# Computed density of states near the Fermi level, substitution energy, change in volume per atom and distance to the site's neighbours for a set of scandium-doped crystals

The table lists the density of states near the Fermi level, substitution energy, change in volume per atom and distance to the site's neighbours of 16 scandium-doped crystals, calculated with r2SCAN in the unnamed plane-wave code.

| crystal | crystal structure | defect | DOS within 0.4 eV of the Fermi level (states/eV per atom) | substitution energy (eV) | change in volume (%) | mean distance to neighbours (Å) |
|---|---|---|---|---|---|---|
| YB4 | P4/mbm | Sc-doped, cell of 40 atoms | 0.114 | 0.73 | -0.882 | 2.7981 |
| TiB2 | P6/mmm | Sc-doped, cell of 24 atoms | 0.122 | 0.67 | 1.986 | 2.4164 |
| WSi2 | I4/mmm | Sc-doped, cell of 27 atoms | 0.184 | 0.80 | 1.795 | 2.6668 |
| HfSi2 | Cmcm | Sc-doped, cell of 30 atoms | 0.209 | -0.17 | 0.322 | 2.7832 |
| HfN | rock salt | Sc-doped, cell of 54 atoms | 0.264 | -1.04 | -0.092 | 2.2624 |
| ZrHfN2 | P-1 | Sc-doped, cell of 32 atoms | 0.291 | -0.84 | -0.423 | 2.2665 |
| Au | fcc | Sc-doped, cell of 27 atoms | 0.327 | -2.36 | 0.491 | 2.8959 |
| TiTa3C3 | R3m | Sc-doped, cell of 28 atoms | 0.333 | -0.36 | 0.745 | 2.2894 |
| TaRe | Cmmm | Sc-doped, cell of 32 atoms | 0.459 | 0.42 | 0.184 | 2.7821 |
| IrO2 | P4_2/mnm | Sc-doped, cell of 24 atoms | 0.462 | -6.63 | 1.564 | 2.0492 |
| ZrHf2C2 | R-3m | Sc-doped, cell of 35 atoms | 0.465 | 0.63 | 0.076 | 2.3951 |
| Zr3CN | R-3 | Sc-doped, cell of 30 atoms | 0.584 | 0.25 | -0.203 | 2.3085 |
| TiTaC | Imma | Sc-doped, cell of 24 atoms | 0.587 | 0.38 | 1.581 | 2.2659 |
| TaCo3 | Cu3Au type | Sc-doped, cell of 32 atoms | 0.891 | 0.77 | 0.353 | 2.5763 |
| Zr6In2Co | P-62m | Sc-doped, cell of 27 atoms | 1.045 | -0.16 | 0.174 | 3.2351 |
| TaV2 | cubic Laves | Sc-doped, cell of 24 atoms | 1.489 | 1.72 | 1.254 | 3.0352 |

The data show no systematic dependence of substitution energy on density of states near the Fermi level. Similar density of states near the Fermi level does not imply similar substitution energy: Sc-doped IrO2 and Sc-doped ZrHf2C2 have values of density of states near the Fermi level of 0.462 states/eV per atom and 0.465 states/eV per atom, yet values of substitution energy of -6.63 eV and 0.63 eV.

Defects: neutral. Reference for exchanged atoms: the pure elements.